# Single layers that contain tellurium: work function and mean nearest-neighbour distance

What follows are calculated work function and mean nearest-neighbour distance for 11 single layers that contain tellurium. I did the calculations in SIESTA 5.4.2 at the PBEsol level.

| crystal | work function (eV) | mean nearest-neighbour distance (Å) |
|---|---|---|
| AlPTe2Se2 | 5.2 | 2.58 |
| SbTe2 | 5.1 | 3.00 |
| GeSnTe4 | 5.1 | 2.87 |
| TaWTe4 | 5.0 | 2.76 |
| NbWTe4 | 5.0 | 2.75 |
| CoTe2 | 4.8 | 2.54 |
| NiTe2 | 4.5 | 2.56 |
| WTe2 | 4.5 | 2.74 |
| ReMoTe4 | 4.4 | 2.71 |
| NiTe | 4.3 | 2.51 |
| CoTe | 4.0 | 2.48 |

The spread in mean nearest-neighbour distance is set by SbTe2, at 3.00 Å, and CoTe, at 2.48 Å. I see a general trend: a larger mean nearest-neighbour distance usually comes with a larger work function. Compare TaWTe4 with AlPTe2Se2. The mean nearest-neighbour distance of TaWTe4 is 2.76 Å, that of AlPTe2Se2 2.58 Å, but the work function of TaWTe4, 5.0 eV, is smaller than that of AlPTe2Se2, 5.2 eV.